# Surface energy, mean nearest-neighbour distance and electron affinity for a set of films with (010) faces that contain carbon

The table lists the surface energy, mean nearest-neighbour distance and electron affinity of 7 films with (010) faces that contain carbon. All values were calculated with r2SCAN in VASP.

```
crystal         crystal structure    film  surface energy (J/m²)  mean nearest-neighbour distance (Å)  electron affinity (eV)
CaCd2C3N6(010)               C2/m  10.7 Å                   0.54                               1.5011                   2.577
Si2GeC5(010)                   Cm   6.0 Å                   2.29                               1.6281                   4.710
KCSN(010)                    Pbcm  13.1 Å                   0.21                               1.7141                   1.552
KSeCN(010)                   Pbcm  13.4 Å                   0.20                               1.7604                   1.651
Si2GeSnC2(010)                 Cm   3.4 Å                   0.90                               1.9216                   3.623
TiTaAl2C4(010)               C2/m   6.2 Å                   2.74                               2.0533                   4.833
Si6GeC(010)                    Cm   9.1 Å                   1.33                               2.1131                   5.018
```

For electron affinity, Si6GeC(010) stands at the top with 5.018 eV. KCSN(010) stands at the bottom with 1.552 eV. The surface energy largely follows the electron affinity. Crystals with a larger electron affinity mostly show a higher surface energy. An exception is KSeCN(010). Its electron affinity of 1.651 eV is larger than the 1.552 eV of KCSN(010). Its surface energy of 0.20 J/m² is lower than the 0.21 J/m² of KCSN(010).